**Calculated mean nearest-neighbour distance, density and Fermi velocity for crystals that contain carbon**

Below are the mean nearest-neighbour distance, density and Fermi velocity of 7 crystals that contain carbon. We calculated them with RPBE, using SIESTA 5.4.2. Mean atomic mass comes from the chemical formula alone. No calculation was needed for it.

| crystal | structure | mean nearest-neighbour distance (Å) | mean atomic mass (u) | density (g/cm³) | mean Fermi velocity (×10⁵ m/s) |
|---|---|---|---|---|---|
| HfSiCN | P4/mmm | 2.183 | 58.15 | 8.3 | 7.79 |
| GePbC2 | R3m | 1.889 | 75.96 | 6.6 | 6.35 |
| HfTiCN | P4/mmm | 2.220 | 63.09 | 9.2 | 6.31 |
| HfTaC | R3m | 2.222 | 123.82 | 13.4 | 4.04 |
| ZrTaC | R3m | 2.229 | 94.73 | 10.0 | 3.96 |
| TiTaC | R3m | 2.149 | 80.28 | 9.6 | 3.46 |
| TiWC | P3m1 | 2.134 | 81.24 | 10.5 | 2.13 |

On the whole, a crystal with a higher density has a lower Fermi velocity. This is a tendency, not a law. HfTaC is an exception. Its density is higher than that of TiTaC (13.4 g/cm³ against 9.6 g/cm³). Yet its Fermi velocity is higher: 4.04 ×10⁵ m/s against 3.46 ×10⁵ m/s.

The series TiTaC 3.46 ×10⁵ m/s, ZrTaC 3.96 ×10⁵ m/s, HfTaC 4.04 ×10⁵ m/s changes one element at a time, down a single group. The Fermi velocity grows steadily along it. The Fermi velocity ranges from 2.13 ×10⁵ m/s for TiWC to 7.79 ×10⁵ m/s for HfSiCN.